For 6 crystals that contain yttrium, we collect here the effective hole mass and minimum direct gap as calculated with r2SCAN using Quantum ESPRESSO. We used crystal structures relaxed earlier with PBE. The mean atomic mass is not a calculated result but follows directly from the chemical formula.

```
crystal    structure  hole mass (mₑ)  mean atomic mass (u)  minimum direct gap (eV)
YScB2O6          R-3           1.723                  25.1                    5.184
YScN2         P4/mmm           0.361                  40.5                    0.452
YNbO4          P-4m2           1.451                  41.0                    2.481
YAlO3           P3m1           1.373                  32.8                    3.524
Y4ZrHfO10       Amm2           1.708                  49.1                    4.856
LaYSc2O6       P-3m1           1.582                  41.4                    3.751
```

There is a general trend for the minimum direct gap to be larger where the effective hole mass is larger. Not every crystal follows this pattern. Compare YNbO4 and YAlO3, whose effective hole mass values are 1.451 mₑ and 1.373 mₑ, respectively. Although the effective hole mass of YNbO4 is larger, its minimum direct gap (2.481 eV) is smaller than that of YAlO3 (3.524 eV). The largest minimum direct gap in the table belongs to YScB2O6 (5.184 eV), and the smallest to YScN2 (0.452 eV).